# Calculated Poisson's ratio, Young's modulus and elastic constant C11 of crystals that contain cadmium

The table lists the Poisson's ratio, Young's modulus and elastic constant C11 of 9 crystals that contain cadmium, calculated with SevenNet-l3i5 in SevenNet.

```
crystal,Poisson's ratio,Young's modulus (GPa),C11 (GPa)
InCd2N (R-3m),0.3796,41,80.71
MgZnCdSe3 (P3m1),0.3397,45,73.40
Zn4CdTe4Se (R3m),0.3201,46,71.20
BeCd2Se2S (I-4m2),0.3440,52,82.92
SrCd2F6 (P-3m1),0.3590,72,114.39
Sr2CdSi2O7 (P-42_1m),0.3259,75,121.41
In2CdGeO6 (P-6m2),0.3657,84,189.17
Cd4SiSnO8 (F-43m),0.3862,90,167.61
Al2CdGeO6 (R3),0.2979,228,346.36
```

For Al2CdGeO6, a Young's modulus of 228 GPa is obtained, the highest in the table. The lowest, 41 GPa, is obtained for InCd2N. Crystals with a higher elastic constant C11 tend to have a higher Young's modulus as well, though not without exceptions. One departure from this is found for InCd2N compared with Zn4CdTe4Se. The elastic constant C11 is higher for InCd2N (80.71 GPa against 71.20 GPa), but the Young's modulus is lower (41 GPa against 46 GPa). If the table is divided, the 4 crystals that contain oxygen give a mean Young's modulus of 119 GPa, and the others give 51 GPa.

These results do not show that every crystal listed can be made. Some of them exist only on paper.